Collected below are the maximum gap near the Fermi level and maximum shift of a host atom of 13 point defects in crystals that contain tellurium, obtained from PBEsol calculations carried out with the unnamed plane-wave code.

```
crystal       crystal structure                                                                          defect  max. gap near the Fermi level (eV)  max. shift of a host atom (Å)
BeCu2GeTe4                  I-4                                               Ge interstitial, cell of 41 atoms                                0.37                           1.95
Mg3TeO6                     R-3                                             Te-on-Mg antisite, cell of 40 atoms                                2.00                           0.44
YCu3Te3                     R-3                                                    Cu vacancy, cell of 27 atoms                                0.47                           0.25
Mg2TeS                     P3m1                                               Te interstitial, cell of 33 atoms                                1.38                           0.90
GaInTe2                       –                       In-on-Te antisite (next to 3 Ga), sheet, cell of 36 atoms                                0.82                           0.19
HgTe                     P3_221         Te vacancy, +2.25% biaxial strain in the (0001) plane, cell of 23 atoms                                0.63                           0.87
ScSbTe2Se                     –                                      Te-on-Se antisite, sheet, cell of 35 atoms                                1.01                           0.05
Zn2HgTe2Se                   Cm  Hg-on-Se antisite, +4.5% biaxial strain in the (10-10) plane, cell of 24 atoms                                0.26                           0.40
Cd8Te3Se5                    Cm                                      Se vacancy (site 3 of 5), cell of 31 atoms                                0.45                           0.86
Mg3Cd3Te2S4                  Pm                             S vacancy (next to 3 Cd and 1 Mg), cell of 23 atoms                                0.70                           0.74
BeTe                   wurtzite                                               Be interstitial, cell of 49 atoms                                0.94                           0.09
Mg2Cd3Te3Se2                 Cm                                               Li interstitial, cell of 31 atoms                                1.01                           0.25
Pb6Te2Se3S                 C2/m                               Se-on-Pb antisite (site 2 of 2), cell of 36 atoms                                0.31                           0.37
```

The maximum shift of a host atom gives little indication of the maximum gap near the Fermi level here. Of the crystals listed, 4 contain magnesium. Their mean maximum gap near the Fermi level is 1.27 eV, against 0.58 eV for the remainder. Within this set, the Te-on-Mg antisite in Mg3TeO6 shows the largest maximum gap near the Fermi level and the Hg-on-Se antisite in Zn2HgTe2Se the smallest.